# Calculated density of states near the Fermi level and density, crystals that contain titanium

We calculate density of states near the Fermi level and density for 18 crystals that contain titanium with PBEsol, running VASP 6.6.1, and list the results below.

```
crystal             DOS within 0.2 eV of the Fermi level (states/eV per atom)  density (g/cm³)
TiTaW2 (P4mm)                                                             1.1             15.3
Ti2NbAl6 (C222)                                                           1.1              3.9
TiZn2Co (P4/mmm)                                                          0.9              7.6
Ti3Al2Cu2 (I4mm)                                                          0.7              5.3
Ti2Al5Ag (P2)                                                             0.6              4.4
TiBO3 (R-3c)                                                              0.6              3.8
Ti2NbSi2Ge (P2/m)                                                         0.6              5.8
Ti2VSi2 (P4/mbm)                                                          0.5              4.8
TiPtRuSi2 (I-4m2)                                                         0.5              8.9
TiTe2 (CdI2 type)                                                         0.5              6.6
Ti2TaPd3Si3 (Amm2)                                                        0.5              8.6
ZrHf2TiSi4 (Pmmm)                                                         0.5              7.7
TiTaNbN3 (I4mm)                                                           0.4              9.9
Ti4AlSbC2 (P-6m2)                                                         0.4              5.4
NaTiBrN (R3m)                                                             0.4              4.3
TiWGe4 (P4/mmm)                                                           0.3              9.5
TiMoPb2O6 (P4/mmm)                                                        0.3              8.8
TiSi (P6_3/mmc)                                                           0.3              3.1
```

For the density, TiTaW2 leads the table with 15.3 g/cm³, and TiSi comes last with 3.1 g/cm³. For this set, knowing the density of states near the Fermi level tells us little about the density. The 3 crystals that contain tantalum have a mean density of 11.3 g/cm³. The others average 6.0 g/cm³.